# Calculated ionisation energy, minimum direct gap and electron affinity of films that contain titanium

We begin with a table of 6 films that contain titanium and their ionisation energy, minimum direct gap and electron affinity. The values come from calculations with PBEsol, carried out in GPAW 26.7.0 with local orbitals.

| crystal | crystal structure | film | ionisation energy (eV) | minimum direct gap (eV) | electron affinity (eV) |
|---|---|---|---|---|---|
| TiSiN2O(010) | Cc | 11.6 Å | 5.162 | 1.8 | 3.353 |
| HfTiO4(100) | C2/m | 12.1 Å | 7.467 | 3.0 | 4.487 |
| TiCu4S4(001) | I-42m | 20.9 Å | 5.633 | 1.5 | 4.680 |
| ZrTiO4(100) | Pmn2_1 | 3.9 Å | 7.542 | 4.1 | 3.474 |
| TiSiO4(100) | Cmmm | 6.2 Å | 7.823 | 3.3 | 4.741 |
| TiO2(001) | C2/m | 18.8 Å | 7.039 | 2.7 | 4.604 |

If we compare the minimum direct gap with the ionisation energy, we see a general tendency for a larger minimum direct gap to come with a higher ionisation energy. TiSiN2O(010) and TiCu4S4(001) are one example that goes against this tendency. TiSiN2O(010) has the larger minimum direct gap (1.8 eV against 1.5 eV), but its ionisation energy is lower: 5.162 eV against 5.633 eV. Of all the crystals listed, TiSiO4(100) has the highest ionisation energy, at 7.823 eV. The lowest ionisation energy belongs to TiSiN2O(010), at 5.162 eV.